Below are 17 crystals of space group P4/mmm with their elastic constant C33, Young's modulus and transverse speed of sound. All values were calculated with PBE using the unnamed plane-wave code.

```
crystal,C33 (GPa),Young's modulus (GPa),transverse speed of sound (km/s)
Hf2SiC,344,238,3.0
NbAlCo2,290,237,3.5
LiGe2BiO6,258,235,3.6
Ti2MnRu,363,225,3.4
Ba2ZrSnO6,275,223,3.7
NaLaZr2O6,314,194,3.8
InNi2Ag,157,137,2.3
BaMg4Si3,100,99,3.8
MgZnSe2,111,92,2.7
Lu2Ga8Cu,122,87,2.1
CoSnPF,255,74,2.3
Li2MgSb,66,70,3.0
NaLiSc2Te4,123,64,2.3
NaSc2HgTe4,88,56,1.9
Li2MgSn,37,50,2.5
CaLa2CdAg4,67,36,1.4
RbKBr2,36,17,1.4
```

On the whole, the elastic constant C33 rises with the Young's modulus. Compare LiGe2BiO6 with NaLaZr2O6: the Young's modulus is 235 GPa against 194 GPa, so higher for LiGe2BiO6, while the elastic constant C33 of LiGe2BiO6 is lower, 258 GPa against 314 GPa. Another exception is BaMg4Si3. Although it has a higher Young's modulus than CoSnPF (99 GPa compared with 74 GPa), its elastic constant C33 of 100 GPa is lower than the 255 GPa found for CoSnPF. Crystals that contain oxygen (3 in the table) average 217 GPa in Young's modulus, and the rest 106 GPa. Hf2SiC has the highest Young's modulus (238 GPa), while RbKBr2 has the lowest Young's modulus (17 GPa).